### Computed maximum zone-centre phonon frequency without LO shift and band gap across crystals of space group R3m

Here you will find 15 crystals of space group R3m with their maximum zone-centre phonon frequency without LO shift and band gap, each value calculated using r2SCAN as implemented in the unnamed code.

```
crystal     max. phonon at Γ, no LO shift (cm⁻¹)  band gap (eV)
In5Sb3P2                                     306           0.00
Mg2TeSe                                      300           2.38
CsKNb2O6                                     857           3.23
Zn3Be2SeS4                                   625           2.69
Cu3AsSe3S                                    296           0.00
TiVMoC2                                      683           0.00
Zn2Cd3Te5                                    185           1.20
MgO                                          673           4.27
ZnCdSe2                                      227           1.20
GaIn3SbP3                                    313           0.41
WMoGe                                        240           0.00
AlCuSeS                                      530           0.52
Mg2SeS                                       392           3.46
Ga3InBSb5                                    529           0.00
Cd5Te2Se3                                    194           0.59
```

If you sort the entries by band gap, the maximum zone-centre phonon frequency without LO shift does not follow any clear pattern. A mean band gap of 3.37 eV is found for the 3 crystals that contain magnesium, against 0.82 eV for the remaining ones.